**Table of calculated longitudinal speed of sound, Drude plasma energy, lattice parameter c and bulk modulus for crystals of space group P2/m**

The longitudinal speed of sound, Drude plasma energy, lattice parameter c and bulk modulus reported here for 6 crystals of space group P2/m are calculated values. They were obtained with VASP 6.6.1, using PBEsol.

```
crystal  longitudinal speed of sound (km/s)  Drude plasma energy (eV)   c (Å)  bulk modulus (GPa)
TiMo3                                   6.2                      6.61  5.1457              236.00
WMo3                                    6.1                      8.31  5.2018              291.47
NbMo3                                   6.4                      7.69  5.2401              257.01
TaWMo2                                  5.5                      7.02  5.2611              275.41
TiTaMo2                                 5.2                      6.87  5.2712              214.27
TaNbMo2                                 5.4                      7.81  5.3044              238.06
```

The Drude plasma energy ranges from 6.61 eV for TiMo3 to 8.31 eV for WMo3. Where the Drude plasma energy is higher, the bulk modulus is mostly higher too. Counter to this tendency, the bulk modulus of TaNbMo2 (238.06 GPa) is lower than that of TaWMo2 (275.41 GPa), even though the Drude plasma energy of TaNbMo2 is higher (7.81 eV vs 7.02 eV).